Values of change in volume per atom and distance to the site's neighbours for 8 tin-doped crystals that contain oxygen are given below. They were computed with the unnamed plane-wave code using r2SCAN.

\begin{tabular}{lrrrr}
\hline
crystal & crystal structure & defect & change in volume (\%) & mean distance to neighbours (Å) \\
\hline
YTaO4 & P2/c & Sn-doped, cell of 24 atoms & 0.71 & 2.0843 \\
NbVO5 & Cm & Sn-doped, cell of 28 atoms & -0.51 & 2.0377 \\
MgZn4O5 & I4/mmm & Sn-doped, cell of 50 atoms & 2.96 & 2.3140 \\
K2Al2Sb2O7 & P-3m1 & Sn-doped, cell of 26 atoms & 1.09 & 1.9560 \\
BaTiO3 & Amm2 & Sn-doped, cell of 40 atoms & 0.80 & 2.0749 \\
LaTiO3 & Pnma & Sn-doped, cell of 40 atoms & 1.82 & 2.0427 \\
AlBO3 & R-3c & Sn-doped, cell of 40 atoms & 5.52 & 2.1860 \\
ZnO & wurtzite & Sn-doped, cell of 36 atoms & 2.67 & 2.1804 \\
\hline
\end{tabular}

Of all entries, Sn-doped AlBO3 has the largest change in volume per atom, at 5.52 %, and Sn-doped NbVO5 the smallest, at -0.51 %. The data show a general tendency for distance to the site's neighbours to increase as change in volume per atom increases. Sn-doped K2Al2Sb2O7 and Sn-doped YTaO4 do not follow this tendency. The change in volume per atom of Sn-doped K2Al2Sb2O7 is larger (1.09 % vs. 0.71 %), yet its distance to the site's neighbours is smaller than that of Sn-doped YTaO4 (1.9560 Å vs. 2.0843 Å).